Bulk modulus, mean nearest-neighbour distance and longitudinal speed of sound of crystals that contain germanium

This section reports calculated values of the bulk modulus, mean nearest-neighbour distance and longitudinal speed of sound for 18 crystals that contain germanium. All calculations were carried out in VASP at the PBEsol level.

<table>
<tr><th>crystal</th><th>structure</th><th>bulk modulus (GPa)</th><th>mean nearest-neighbour distance (Å)</th><th>longitudinal speed of sound (km/s)</th></tr>
<tr><td>CsGeI3</td><td>cubic perovskite</td><td>22</td><td>3.178</td><td>2.82</td></tr>
<tr><td>GeSnS4</td><td>P222_1</td><td>17</td><td>2.287</td><td>3.02</td></tr>
<tr><td>GeO2</td><td>P4_12_12</td><td>20</td><td>1.753</td><td>3.63</td></tr>
<tr><td>GeSn</td><td>P3m1</td><td>50</td><td>2.609</td><td>3.85</td></tr>
<tr><td>Ge4TeSe3</td><td>R3m</td><td>47</td><td>2.677</td><td>3.87</td></tr>
<tr><td>PdGe2</td><td>fluorite</td><td>115</td><td>2.591</td><td>4.00</td></tr>
<tr><td>GeTe</td><td>rock salt</td><td>57</td><td>2.953</td><td>4.28</td></tr>
<tr><td>LaGe</td><td>Pnma</td><td>71</td><td>2.895</td><td>4.30</td></tr>
<tr><td>Mg2Ge</td><td>Pnma</td><td>55</td><td>2.706</td><td>5.12</td></tr>
<tr><td>ZnCu2GeS4</td><td>I-42m</td><td>86</td><td>2.268</td><td>5.46</td></tr>
<tr><td>NbGe</td><td>rock salt</td><td>157</td><td>2.599</td><td>5.47</td></tr>
<tr><td>GeS</td><td>rock salt</td><td>72</td><td>2.668</td><td>5.61</td></tr>
<tr><td>ZrCoGe2</td><td>P4/nmm</td><td>140</td><td>2.535</td><td>5.69</td></tr>
<tr><td>CoSiGe</td><td>P4/mmm</td><td>162</td><td>2.348</td><td>6.08</td></tr>
<tr><td>Nb2Co2SiGe</td><td>P-4m2</td><td>204</td><td>2.422</td><td>6.79</td></tr>
<tr><td>YScSiGeO7</td><td>P1</td><td>136</td><td>1.769</td><td>7.04</td></tr>
<tr><td>SiGe2PbO8</td><td>Cmmm</td><td>209</td><td>1.874</td><td>7.10</td></tr>
<tr><td>Si9Ge</td><td>Imm2</td><td>91</td><td>2.356</td><td>8.05</td></tr>
</table>

The crystals SiGe2PbO8 and GeSnS4 mark the two ends of the range in bulk modulus, with 209 GPa and 17 GPa, respectively. Crystals with a higher bulk modulus tend to have a higher longitudinal speed of sound as well, although the relation is not strict. A counterexample is provided by NbGe and Si9Ge. The former has the higher bulk modulus, 157 GPa as opposed to 91 GPa, but the lower longitudinal speed of sound, 5.47 km/s as opposed to 8.05 km/s. The 5 crystals that contain silicon have a mean bulk modulus of 160 GPa, compared with 70 GPa for the remaining ones.